### Calculated Grüneisen parameter, heat capacity at 300 K, volume per atom and linear thermal expansion coefficient at 300 K for crystals of two elements

10 crystals of two elements with their Grüneisen parameter, heat capacity at 300 K, volume per atom and linear thermal expansion coefficient at 300 K, calculated with PBEsol in VASP 6.6.1.

```
crystal     structure  Grüneisen parameter at 300 K  isobaric heat capacity at 300 K (J/(K·mol of atoms))  volume per atom (Å³)  linear thermal expansion at 300 K (×10⁻⁶/K)
Ca2Bi          I4/mmm                         1.447                                                    25                  32.1                                           18
InTe        rock salt                         2.059                                                    26                  29.2                                           20
MgTe2            Pa-3                         1.206                                                    24                  28.6                                           13
SrAg           P4/mmm                         1.594                                                    26                  28.4                                           24
ScBi        rock salt                         1.562                                                    25                  26.2                                           12
YGa              Cmcm                         1.325                                                    25                  23.2                                           11
TiAg           P4/nmm                         1.742                                                    24                  16.6                                           11
Al2Cu    antifluorite                         1.532                                                    23                  15.7                                           12
Pd3Pt      Cu3Au type                         2.293                                                    26                  14.6                                           10
Cr3Sn           Pm-3n                         1.863                                                    24                  13.2                                            8
```

Of all entries, Ca2Bi has the largest volume per atom and Cr3Sn the smallest volume per atom, with 32.1 Å³ and 13.2 Å³. Volume per atom and linear thermal expansion coefficient at 300 K tend to rise together in this table.

For Ca2Bi the volume per atom is larger than for SrAg (32.1 Å³, 28.4 Å³), but the linear thermal expansion coefficient at 300 K is smaller (18 ×10⁻⁶/K, 24 ×10⁻⁶/K). For MgTe2 and SrAg, volume per atom is nearly equal at 28.6 Å³ and 28.4 Å³, yet linear thermal expansion coefficient at 300 K is 13 ×10⁻⁶/K and 24 ×10⁻⁶/K.